### Maximum atomic spin moment and gap between filled and empty levels of point defects in crystals that contain oxygen

The following values of the maximum atomic spin moment and gap between filled and empty levels refer to 13 point defects in crystals that contain oxygen and were obtained from r2SCAN+D3(BJ) calculations performed with the unnamed code. All structures used here were previously relaxed with PBEsol.

| crystal | crystal structure | defect | max. spin moment of an atom (μB) | gap between filled and empty levels (eV) |
|---|---|---|---|---|
| Al3GaO6 | Cm | middle pair of N dopants, cell of 30 atoms | 0.61 | 1.937 |
| LiTaO3 | R3c | Ru-doped, cell of 40 atoms | 1.50 | 1.385 |
| Si2N2O | Cmc2_1 | N vacancy, cell of 29 atoms | 0.05 | 1.353 |
| Rb2IBrO6 | R3m | 4.17% N | 0.63 | 1.326 |
| ThHfSi2O8 | I-4m2 | P-doped, cell of 36 atoms | 0.28 | 1.214 |
| LaGaO3 | Imma | Ti-doped, cell of 30 atoms | 0.71 | 1.101 |
| ZrTiO4 | Pmma | O interstitial, cell of 49 atoms | 1.17 | 0.703 |
| Mg2HfSiO6 | R3 | Sb-doped, cell of 40 atoms | 0.15 | 0.676 |
| YNbO4 | P2/c | H interstitial, cell of 25 atoms | 0.30 | 0.183 |
| SiGeO4 | C222_1 | Al-doped, cell of 24 atoms | 0.18 | 0.166 |
| HfO2 | P2_1/c | Hf vacancy, cell of 23 atoms | 0.75 | 0.000 |
| Sr2ZrTiO6 | I4/m | Sr vacancy, cell of 39 atoms | 0.11 | 0.000 |
| Mg3Zn2O5 | R-3m | N-doped, cell of 40 atoms | 0.48 | 0.000 |

Comparing the gap between filled and empty levels with the maximum atomic spin moment across the table reveals no evident trend.